Screening crystals of space group P-43m by minimum direct gap and volume per atom

The table below lists the minimum direct gap and volume per atom of 8 crystals of space group P-43m, calculated with PBEsol+D3(BJ) in GPAW.

\begin{tabular}{lrr}
\hline
crystal & minimum direct gap (eV) & volume per atom (Å³) \\
\hline
AlB3N4 & 3.4 & 6.889 \\
GaAl3N4 & 3.3 & 10.699 \\
Zn4SeS3 & 1.9 & 19.413 \\
Ga4AsP3 & 1.2 & 20.663 \\
Zn4TeSe3 & 1.1 & 22.883 \\
ZnCd3Te4 & 0.9 & 31.064 \\
ZnCd3Se4 & 0.7 & 25.663 \\
Ga4SbP3 & 0.4 & 21.847 \\
\hline
\end{tabular}

Sorting the table by minimum direct gap shows the volume per atom mostly decreasing as the minimum direct gap increases. Compare ZnCd3Te4 and Ga4SbP3. The minimum direct gap of ZnCd3Te4 (0.9 eV) is larger than that of Ga4SbP3 (0.4 eV), but the volume per atom of ZnCd3Te4 (31.064 Å³) is larger than that of Ga4SbP3 (21.847 Å³). Ga4SbP3 and AlB3N4 mark the lower and upper limits of the minimum direct gap, with 0.4 eV and 3.4 eV respectively.